# Calculated electron affinity, minimum direct gap and ionisation energy for films that contain oxygen

The table below lists the electron affinity, minimum direct gap and ionisation energy of 11 films that contain oxygen, all calculated with PBE0@PBE in GPAW. Before these calculations, the crystal structures had been relaxed with r2SCAN.

| crystal | crystal structure | film | electron affinity (eV) | minimum direct gap (eV) | ionisation energy (eV) |
|---|---|---|---|---|---|
| GeO2(100) | rutile | 11.1 Å | 5.450 | 4.672 | 10.122 |
| La2SO2(10-11) | P-3m1 | 9.3 Å | 0.855 | 5.279 | 5.855 |
| Rb2CO3(10-11) | P6_3/mcm | 6.1 Å | 0.449 | 4.499 | 4.930 |
| NaIO4(001) | I4_1/a | 14.7 Å | 4.943 | 5.015 | 9.958 |
| InHO2(100) | Pmn2_1 | 5.0 Å | 3.981 | 3.806 | 7.786 |
| KNO3(11-20) | R3m | 11.0 Å | 1.962 | 5.996 | 7.956 |
| KClO3(010) | P2_1/m | 5.6 Å | 0.690 | 7.756 | 8.373 |
| TaNO(001) | P2_1/c | 5.2 Å | 3.714 | 3.860 | 7.528 |
| SiO2(001) | C2/c | 10.3 Å | 3.722 | 4.737 | 8.459 |
| BaMgC2O6(11-20) | R-3m | 5.0 Å | 1.727 | 6.524 | 8.249 |
| MgSb2O6(100) | P4_2/mnm | 9.5 Å | 5.715 | 4.230 | 9.942 |

Looking down the column, GeO2(100) has the highest ionisation energy in the table (10.122 eV), while Rb2CO3(10-11) has the lowest (4.930 eV). Next, compare ionisation energy and electron affinity. In this table, a higher ionisation energy usually goes along with a larger electron affinity. Exceptions do occur, such as KClO3(010) compared with TaNO(001). With 8.373 eV against 7.528 eV, KClO3(010) has the higher ionisation energy, but its electron affinity (0.690 eV) is smaller than that of TaNO(001) (3.714 eV). Likewise, comparing BaMgC2O6(11-20) and InHO2(100) shows that the tendency does not always hold. The ionisation energy is higher for BaMgC2O6(11-20) (8.249 eV) than for InHO2(100) (7.786 eV), but the electron affinity is smaller for BaMgC2O6(11-20) (1.727 eV) than for InHO2(100) (3.981 eV). Even with almost the same ionisation energy, 8.373 eV for KClO3(010) and 8.459 eV for SiO2(001), these two crystals differ clearly in electron affinity, at 0.690 eV and 3.722 eV.